We calculated the minimum direct gaps for 17 crystals that contain silicon and collected the results in the table below. The method was HSE06, and the program was VASP. All structures had been relaxed with LDA before we ran the calculations described here. The mean atomic mass in the table was not a result of the calculations. It followed directly from the chemical formula.

```
crystal	mean atomic mass (u)	minimum direct gap (eV)
Si2CO6 (C222)	18	8.05
SiO2 (P6_222)	20	7.75
SiO2 (rutile)	20	7.69
SiO2 (P4_32_12)	20	7.57
Ba2TiSi2O8 (P4bm)	39	6.05
Si3SnO8 (Cmmm)	28	5.73
Si2SnO6 (C222)	30	5.36
Ba2Si2SnO8 (P4bm)	44	4.83
Ge2SiN4 (Pm)	33	4.76
SiGeSn2O8 (Cmm2)	39	3.59
SiGe (zinc blende)	50	2.80
TiSiO4 (Cmmm)	23	2.73
SiGe3 (R3m)	61	1.17
MoSi2 (P6_222)	51	1.16
Ba3Si2 (P4_32_12)	94	0.94
SiGe9 (I-4m2)	68	0.93
Si3As4 (P-43m)	55	0.91
```

Next we compared the mean atomic mass with the minimum direct gap. Crystals with a higher mean atomic mass mostly had a smaller minimum direct gap, though not in every case. The trend did not hold for every pair. Ba2TiSi2O8 had the higher mean atomic mass (39 u against 23 u), yet its minimum direct gap (6.05 eV) was larger than that of TiSiO4 (2.73 eV).